Computed volume per atom and Fermi velocity for a set of crystals of space group P-6m2

The table lists the volume per atom and Fermi velocity of 10 crystals of space group P-6m2. We calculate all values with optB86b-vdW in VASP.

```
crystal  volume per atom (Å³)  mean Fermi velocity (×10⁵ m/s)
ZnGeN2                 13.239                           3.155
ZnSnN2                 15.042                           2.750
Cd2TeSe                25.863                           3.936
TaVN2                   9.648                           2.898
NbVN2                   9.594                           3.153
CuSiN2                 10.835                           5.615
HgSiN2                 14.775                           3.971
CdSiN2                 14.575                           3.745
VMoN2                   9.270                           3.589
BSbN2                  12.162                           4.478
```

The largest volume per atom belongs to Cd2TeSe (25.863 Å³) and the smallest volume per atom to VMoN2 (9.270 Å³). The entries do not reveal a consistent dependence of the Fermi velocity on the volume per atom. For the 3 entries that contain vanadium, the average volume per atom comes to 9.504 Å³, while the remaining entries average 15.213 Å³.